Net spin moment per atom and band gap of crystals that contain fluorine

The table below lists the net spin moment per atom and band gap of 10 crystals that contain fluorine, all of which I calculated with PBEsol+U in VASP 6.6.1. Before these calculations I relaxed the crystal structures with a different method, PBEsol.

| crystal | net moment per atom (μB) | band gap (eV) |
|---|---|---|
| FeF2 (rutile) | 1.333 | 0.0 |
| CoF2 (rutile) | 1.000 | 3.5 |
| MnNF (Cmmm) | 1.000 | 0.0 |
| KCrF3 (I4/mcm) | 0.800 | 0.0 |
| KFeF3 (cubic perovskite) | 0.800 | 0.0 |
| CrNF (Cmmm) | 0.667 | 0.0 |
| KNiF3 (I4/mcm) | 0.400 | 4.3 |
| Mg3FeF8 (Cmmm) | 0.333 | 3.6 |
| MnTl4SnF12 (R-3m) | 0.167 | 2.4 |
| NiF2 (rutile) | 0.000 | 4.5 |

On the whole, the net spin moment per atom is smaller where the band gap is larger. Compare CoF2 and CrNF. Although the band gap of CoF2 (3.5 eV) is larger than that of CrNF (0.0 eV), the net spin moment per atom of CoF2 (1.000 μB) is larger than that of CrNF (0.667 μB).